Using CP2K 2026.2 with LDA, maximum atomic spin moments were computed for 7 crystals of space group Pm, and these values make up the table below. Structural relaxation was not part of these runs: it had been done before with PBE+D3(BJ). Keep in mind that the mean atomic mass follows from the formula alone.

| crystal | max. spin moment of an atom (μB) | mean atomic mass (u) |
|---|---|---|
| ZrVSe2S2 | 1.21 | 60.70 |
| ZrVTe2Se2 | 1.54 | 92.55 |
| VSnSe2S2 | 0.85 | 65.29 |
| VBiP2Br2 | 0.00 | 80.28 |
| V2Mo2SeS7 | 0.72 | 49.76 |
| VInP2Cl2 | 2.07 | 49.77 |
| VAlSe2S2 | 0.17 | 50.00 |

Plotted against each other, maximum atomic spin moment and mean atomic mass would show no clear trend in this table.